Calculated values of outward shift of the neighbours and maximum shift of a host atom are given below for 9 point defects in crystals that contain platinum. All calculations used MEAM and were run in LAMMPS 22 Jul 2025.

| crystal | crystal structure | defect | mean outward shift of neighbours (Å) | max. shift of a host atom (Å) |
|---|---|---|---|---|
| AlPt | P2_13 | Pt vacancy, cell of 31 atoms | -0.05 | 0.086 |
| Fe7Pt | Im-3m | Fe vacancy (next to 6 Fe and 2 Pt), cell of 31 atoms | -0.07 | 0.069 |
| Ti3Pt | Pm-3n | Pt-on-Ti antisite, cell of 32 atoms | -0.02 | 0.049 |
| Cu5Pt | Cmmm | Pt vacancy, cell of 35 atoms | -0.02 | 0.048 |
| CuPt | R-3m | Pt-on-Cu antisite, cell of 32 atoms | 0.03 | 0.048 |
| Ni3Pt | Cu3Au type | Ni vacancy, cell of 31 atoms | 0.00 | 0.043 |
| NiPt | P4/mmm | Ni vacancy, cell of 31 atoms | 0.00 | 0.039 |
| TiPt | Pmma | Pt-on-Ti antisite, cell of 32 atoms | -0.01 | 0.036 |
| PtMo | WC type | Mo-on-Pt antisite, −1% biaxial strain in the (0001) plane, cell of 36 atoms | 0.00 | 0.018 |

- The largest outward shift of the neighbours belongs to the Pt-on-Cu antisite in CuPt (0.03 Å) and the smallest to the Fe vacancy in Fe7Pt (-0.07 Å).
- Broadly, outward shift of the neighbours and maximum shift of a host atom move in opposite directions: where the outward shift of the neighbours is larger, the maximum shift of a host atom is usually smaller.
- This does not hold for every pair. The Pt-on-Cu antisite in CuPt has the larger outward shift of the neighbours (0.03 Å against -0.01 Å for the Pt-on-Ti antisite in TiPt), yet its maximum shift of a host atom is larger: 0.048 Å against 0.036 Å.